For 12 crystals that contain germanium, the table gives the density and mean nearest-neighbour distance. These are calculated values, obtained with optB88-vdW in VASP. Unlike the other columns, the mean atomic mass is taken from the formula rather than calculated.

\begin{tabular}{lrrrr}
\hline
crystal & structure & density (g/cm³) & mean nearest-neighbour distance (Å) & mean atomic mass (u) \\
\hline
MgGeO3 & Cmcm & 5.1 & 1.9590 & 29.0 \\
GeC & P3m1 & 5.6 & 2.0075 & 42.3 \\
GeC & P6\_3mc & 5.6 & 2.0075 & 42.3 \\
Si3Ge & P2/m & 3.1 & 2.3795 & 39.2 \\
SiGe & wurtzite & 3.8 & 2.4169 & 50.4 \\
SiGe5 & Imm2 & 4.6 & 2.4609 & 65.2 \\
GeSeS & P3m1 & 4.6 & 2.5184 & 61.2 \\
Si2Ge7Sn3 & Cm & 4.8 & 2.5289 & 76.7 \\
Ge3Sn & P3m1 & 5.1 & 2.5638 & 84.1 \\
BaGaGeF & P4/nmm & 5.5 & 2.6627 & 74.7 \\
GeSb2Te2Se2 & Pmm2 & 5.6 & 2.7686 & 104.2 \\
GeTe & NiAs type & 5.9 & 3.0471 & 100.1 \\
\hline
\end{tabular}

The mean nearest-neighbour distance and the mean atomic mass tend to move in the same direction here, so crystals with a larger mean nearest-neighbour distance generally have a higher mean atomic mass. One exception is Si3Ge, with a mean nearest-neighbour distance of 2.3795 Å and a mean atomic mass of 39.2 u, compared with GeC (P3m1), with a mean nearest-neighbour distance of 2.0075 Å and a mean atomic mass of 42.3 u. Its mean nearest-neighbour distance is larger, but its mean atomic mass is lower. Of all the crystals listed, GeTe has the largest mean nearest-neighbour distance (3.0471 Å) and MgGeO3 the smallest (1.9590 Å).